# Estimated Vickers hardness, maximum zone-centre phonon frequency without LO shift and elastic constant C44 of crystals of four elements

For 10 crystals of four elements, estimated Vickers hardness, maximum zone-centre phonon frequency without LO shift and elastic constant C44 were calculated with LDA, using GPAW. The results are tabulated below.

```
crystal             estimated Vickers hardness (GPa)  max. phonon at Γ, no LO shift (cm⁻¹)  C44 (GPa)
AlGaBAs3 (P3m1)                                  7.8                                636.92         45
AlGa2AsP2 (I-4m2)                                7.3                                435.56         61
Al2InAs2P (I-4m2)                                5.7                                403.98         49
AlIn2AsP2 (I-4m2)                                5.3                                403.77         46
Ga4SbAs2P (P-42m)                                6.4                                339.72         54
AlGaSbAs (P3m1)                                  5.4                                330.81         28
AlIn2SbAs2 (P3m1)                                4.1                                311.87         25
AlGaIn2Sb4 (P-42m)                               4.0                                304.74         34
In4SbAs2P (P-42m)                                4.0                                294.10         35
GaIn2SbAs2 (I-4m2)                               4.2                                239.06         36
```

Estimated Vickers hardness and elastic constant C44 tend to rise together: where estimated Vickers hardness is higher, elastic constant C44 is usually higher. AlGaBAs3 and Al2InAs2P break the pattern. Estimated Vickers hardness: 7.8 GPa for AlGaBAs3, 5.7 GPa for Al2InAs2P. Elastic constant C44: 45 GPa for AlGaBAs3, 49 GPa for Al2InAs2P, so the elastic constant C44 of AlGaBAs3 is lower.